### Computed elastic constant C11, elastic constant C44 and density of selected crystals of three elements

Calculated values of elastic constant C11, elastic constant C44 and density are given below for 6 crystals of three elements. All were obtained with r2SCAN+D3(BJ) in the unnamed code.

| crystal | structure | C11 (GPa) | C44 (GPa) | density (g/cm³) |
|---|---|---|---|---|
| SnSeS | P3m1 | 122.1 | 9.1 | 5.16 |
| ScSiS3 | P-31m | 126.1 | 7.4 | 2.65 |
| GaAlN2 | R-3m | 593.1 | 164.1 | 5.94 |
| Zn3CdTe4 | P-43m | 67.7 | 28.9 | 5.74 |
| ScGaN2 | P3m1 | 270.7 | 58.1 | 4.65 |
| Na6CdI8 | Fm-3m | 34.8 | 8.0 | 4.11 |

- The highest density in the table is found for GaAlN2 (5.94 g/cm³), the lowest for ScSiS3 (2.65 g/cm³).
- A general tendency is seen: as the elastic constant C44 becomes higher, the density mostly becomes higher too.
- The tendency does not hold for ScGaN2 compared with SnSeS. With elastic constant C44 values of 58.1 GPa and 9.1 GPa, their densities are 4.65 g/cm³ and 5.16 g/cm³, so the density of ScGaN2 is lower.